## Crystals of space group R3m compared by density and mean nearest-neighbour distance

Calculated values of density and mean nearest-neighbour distance for 14 crystals of space group R3m are collected in the table. The calculations used rev-vdW-DF2 in VASP 6.6.1.

| crystal | density (g/cm³) | mean nearest-neighbour distance (Å) |
|---|---|---|
| Ga2PBr | 3.91 | 2.52 |
| Zn2In2S5 | 4.32 | 2.40 |
| Sc2GeSnTe5 | 5.65 | 2.88 |
| MnNiSe2 | 5.75 | 2.36 |
| CdSiTe2Se | 6.04 | 2.78 |
| LaAgNCl | 6.06 | 2.60 |
| ScInGe2Sb2Te8 | 6.18 | 2.94 |
| InGeSbTe4 | 6.48 | 2.98 |
| Ge3Bi2Te6 | 6.89 | 2.96 |
| TiPbTe3 | 7.02 | 2.88 |
| GeBi2Te2Se2 | 7.17 | 2.93 |
| WS2 | 7.66 | 2.42 |
| WSe2 | 9.16 | 2.55 |
| WO2 | 10.33 | 2.05 |

Across the table, the mean nearest-neighbour distance and the density vary without a clear connection. In the series WO2 10.33 g/cm³, WS2 7.66 g/cm³, WSe2 9.16 g/cm³, one element is replaced by the next one down its group each time, and the density does not change in one direction throughout.